For each of 18 crystals that contain iridium, the volume per atom and formation energy given in the table were obtained from LDA calculations carried out with VASP 6.6.1.

```
crystal     structure  volume per atom (Å³)  formation energy (eV/atom)
NbIr2RuO8        Cmmm                10.750                      -1.680
Mn2CoIrSi2     Pmc2_1                11.963                      -0.407
Nb2Co5Ir         Amm2                11.989                      -0.304
NiIrSi2          P4mm                12.408                      -0.553
FeIr             R-3m                12.439                      -0.050
Cu11Ag3Ir2       P3m1                12.523                       0.129
Ti2Co3Ir3        R-3m                12.540                      -0.514
NiIr3          P4/mmm                13.045                       0.023
Mn3AuIrMo3         Pm                13.322                       0.033
PdPtIrSi3        P4mm                13.585                      -0.306
PdIr2Si3         P4mm                13.630                      -0.550
TiVIrMo         F-43m                13.903                      -0.545
Nb2Al3Ir     P6_3/mmc                15.015                      -0.627
IrPS           Pmn2_1                15.281                      -0.862
PtIr4RuSi6      I-42m                15.416                      -0.343
NbIrS          Pmn2_1                17.575                      -0.520
La2CeIr9          R3m                17.702                      -0.510
LaIr3            R-3m                17.940                      -0.499
```

The data do not indicate a systematic dependence of the volume per atom on the formation energy. With a volume per atom of 17.940 Å³, LaIr3 stands at the top of the set. NbIr2RuO8 stands at the bottom, with 10.750 Å³. The 3 crystals that contain cobalt have a mean volume per atom of 12.164 Å³, compared with 14.302 Å³ for the remaining ones. Ti2Co3Ir3 and NbIrS have nearly the same formation energy (-0.514 eV/atom and -0.520 eV/atom), yet their volume per atom values differ clearly, at 12.540 Å³ against 17.575 Å³. With LDA, volumes are usually somewhat smaller than measured, which makes the densities slightly too high.